## Table of crystals of space group Imm2 that contain nitrogen with their formation energies

The table lists the formation energies of 10 crystals of space group Imm2 that contain nitrogen, calculated with PBE in GPAW. The calculations do not produce the mean atomic mass. It follows from the formula.

| crystal | formation energy (eV/atom) | mean atomic mass (u) |
|---|---|---|
| B3AsN2 | −0.1915 | 22.56 |
| ScAlInN3 | −0.7813 | 38.13 |
| ZrTiNbN3 | −1.4721 | 45.67 |
| Hf2Ti2MoN5 | −1.3626 | 61.87 |
| ZrTaNbN3 | −1.2173 | 67.85 |
| TaNbCN | −0.7271 | 74.97 |
| TiVW2N2 | −0.6124 | 82.42 |
| ZrHfWN3 | −1.1074 | 82.60 |
| Ta4Mo2SiCN4 | −0.4729 | 84.32 |
| ZrHf3N4 | −1.6686 | 85.34 |

In this table, the formation energy and the mean atomic mass show no clear relation. The lowest formation energy belongs to ZrHf3N4 (−1.6686 eV/atom), the highest formation energy to B3AsN2 (−0.1915 eV/atom). On average, the formation energy is −1.3663 eV/atom for the 4 crystals that contain zirconium and −0.6913 eV/atom for the rest.